Calculations with rev-vdW-DF2 in VASP supplied the volume per atom and formation energy shown for the 16 crystals of four elements in this table.

| crystal | volume per atom (Å³) | formation energy (eV/atom) |
|---|---|---|
| AgBiTeCl2 (Cmcm) | 28.1 | -0.59 |
| Bi4SeS3Cl4 (Pm) | 26.4 | -0.78 |
| TiPd4Te6Se4 (P3m1) | 23.3 | -0.37 |
| TaNbTe2S2 (P3m1) | 23.2 | -0.77 |
| Ti2Sn3Se5S5 (P3m1) | 23.1 | -0.74 |
| WSnSe2S2 (P2/m) | 22.5 | -0.41 |
| Re4Te5SeS2 (Pm) | 22.5 | -0.08 |
| SiPbS2F2 (Pmn2_1) | 20.6 | -1.50 |
| BaGaCuP2 (I-4m2) | 20.5 | -0.61 |
| PtW3Se3S5 (P3m1) | 19.1 | -0.57 |
| ScGa2B3P6 (P3m1) | 16.3 | -0.04 |
| AuBNCl (P3m1) | 14.7 | 0.63 |
| InB5P3N3 (P-6m2) | 14.1 | 0.50 |
| CdCu2SnO4 (P4mm) | 14.1 | -0.79 |
| Si4GeSn2C5 (P3m1) | 14.0 | 0.17 |
| CoIrBi2O6 (P4mm) | 12.3 | -0.97 |

Whatever the volume per atom, the formation energy varies without any evident dependence on it in this set. Averaged over the 4 crystals that contain tellurium, the volume per atom is 24.3 Å³, against 18.1 Å³ for the rest.